**Single layers: calculated mean nearest-neighbour distance and minimum direct gap**

For 9 single layers, the table gives the mean nearest-neighbour distance and minimum direct gap as we calculate them with PBEsol, using SIESTA.

```
crystal,mean nearest-neighbour distance (Å),minimum direct gap (eV)
TiBrN,2.20,0.5
W2Te3S,2.62,1.3
ZrBrN,2.34,1.7
W2Se3S,2.48,1.7
HfBrN,2.32,2.0
WS2,2.41,2.0
SbAsI6,2.90,2.1
MgSn3O4,2.11,2.8
CdCl2,2.63,4.2
```

Sorting by minimum direct gap leaves the mean nearest-neighbour distance without a clear pattern. The minimum direct gap ranges from 0.5 eV for TiBrN to 4.2 eV for CdCl2. The mean minimum direct gap comes to 1.4 eV for the 3 crystals that contain bromine and to 2.4 eV for the others.